# Calculated values of density, volume per atom and formation energy across crystals of space group P-62m

Using MACE at the MACE-MPA-0 level, we calculated the density, volume per atom and formation energy of 19 crystals of space group P-62m. The results are tabulated below. The mean atomic mass in the table is not a calculated result but follows directly from the chemical formula.

\begin{tabular}{lrrrr}
\hline
crystal & mean atomic mass (u) & density (g/cm³) & volume per atom (Å³) & formation energy (eV/atom) \\
\hline
LiY3Te2S3 & 69.45 & 2.9 & 39.2 & -1.3534 \\
HfRuP & 103.51 & 11.5 & 15.0 & -1.0900 \\
VN & 32.47 & 5.8 & 9.3 & -0.8740 \\
NaSrP & 47.19 & 3.1 & 25.6 & -0.8144 \\
ZrReSi & 101.84 & 10.4 & 16.2 & -0.7577 \\
Sc6NiTe2 & 64.85 & 4.9 & 21.8 & -0.6890 \\
Sc6FeTe2 & 64.53 & 4.9 & 22.1 & -0.6395 \\
Al2Pd & 53.46 & 5.8 & 15.4 & -0.6181 \\
YAgSi & 74.95 & 6.1 & 20.2 & -0.6090 \\
ZrWSi & 101.05 & 10.0 & 16.7 & -0.6001 \\
Sc6VTe2 & 63.99 & 4.7 & 22.5 & -0.5200 \\
PdRuSi & 78.52 & 9.3 & 14.0 & -0.4595 \\
Zr6Ga2Co & 82.86 & 7.0 & 19.8 & -0.4269 \\
YMgTl & 105.86 & 6.8 & 25.8 & -0.3501 \\
TaGaP & 93.88 & 9.8 & 15.8 & -0.3145 \\
NbCrGe & 72.51 & 8.1 & 14.9 & -0.2835 \\
SiGe5 & 65.21 & 4.7 & 23.0 & 0.0061 \\
InBi5 & 193.29 & 10.3 & 31.1 & 0.0870 \\
Ni6BC2 & 43.00 & 8.3 & 8.6 & 0.1697 \\
\hline
\end{tabular}

HfRuP tops the table for density with 11.5 g/cm³, while LiY3Te2S3 comes last with 2.9 g/cm³. The density and the mean atomic mass broadly move together: crystals with a higher density mostly show a higher mean atomic mass. Ni6BC2 and LiY3Te2S3 go against this tendency. Ni6BC2 has the higher density (8.3 g/cm³ against 2.9 g/cm³), yet its mean atomic mass is lower (43.00 u against 69.45 u). Although the atoms of LiY3Te2S3 are heavier than those of Ni6BC2, LiY3Te2S3 has the lower density, because its volume per atom of 39.2 Å³ exceeds the 8.6 Å³ of Ni6BC2. For the 4 entries that contain tellurium, the mean density comes to 4.4 g/cm³. For all other entries it is 7.8 g/cm³.